## Density of states near the Fermi level and defect formation energy of point defects in crystals that contain niobium

Here we look at 9 point defects in crystals that contain niobium. For each one, PBEsol calculations in GPAW 26.7.0 gave the density of states near the Fermi level and defect formation energy shown in the table.

| crystal | crystal structure | defect | DOS within 0.4 eV of the Fermi level (states/eV per atom) | defect formation energy (eV) |
|---|---|---|---|---|
| ZrNbN2 | Pmma | C interstitial, cell of 33 atoms | 0.4 | 4.60 |
| TaNb2N3 | P-62m | N vacancy, cell of 35 atoms | 0.2 | 4.88 |
| Ti3NbSi4 | Pmmm | Si vacancy (site 2 of 2), −1.2% biaxial strain in the (001) plane, cell of 31 atoms | 0.6 | 2.22 |
| TiTaNb2Si4 | Pmm2 | Ti-on-Nb antisite (next to 6 Si and 4 Ti), cell of 32 atoms | 0.5 | -0.15 |
| Nb2SnC | P6_3/mmc | Nb-on-Sn antisite, cell of 32 atoms | 0.5 | 1.06 |
| NbMoB4 | Pmmm | B vacancy (site 1 of 2), cell of 23 atoms | 0.4 | 0.21 |
| TiNb2Al9 | C2/m | Nb vacancy, cell of 35 atoms | 0.3 | 2.62 |
| Ti2TaNbAl12 | Pmmm | Al vacancy (site 1 of 6), cell of 31 atoms | 0.4 | 2.49 |
| NbWSi3Ge | Amm2 | Ge-on-W antisite, cell of 36 atoms | 0.3 | 3.82 |

The defect formation energy ranges from -0.15 eV for the Ti-on-Nb antisite in TiTaNb2Si4 up to 4.88 eV for the N vacancy in TaNb2N3. Compare the defect formation energy and density of states near the Fermi level columns: a higher defect formation energy tends to go with a lower density of states near the Fermi level. An exception is the C interstitial in ZrNbN2: its defect formation energy is higher than that of the Nb vacancy in TiNb2Al9 (4.60 eV against 2.62 eV), yet its density of states near the Fermi level is higher (0.4 states/eV per atom against 0.3 states/eV per atom). The Si vacancy in Ti3NbSi4 and the B vacancy in NbMoB4 also break the trend. Of the two, the Si vacancy in Ti3NbSi4 has the higher defect formation energy, 2.22 eV compared with 0.21 eV, yet its density of states near the Fermi level, 0.6 states/eV per atom, is higher than that of the B vacancy in NbMoB4, 0.4 states/eV per atom. The defect energies are for neutral defects, with atoms exchanged with the pure elements.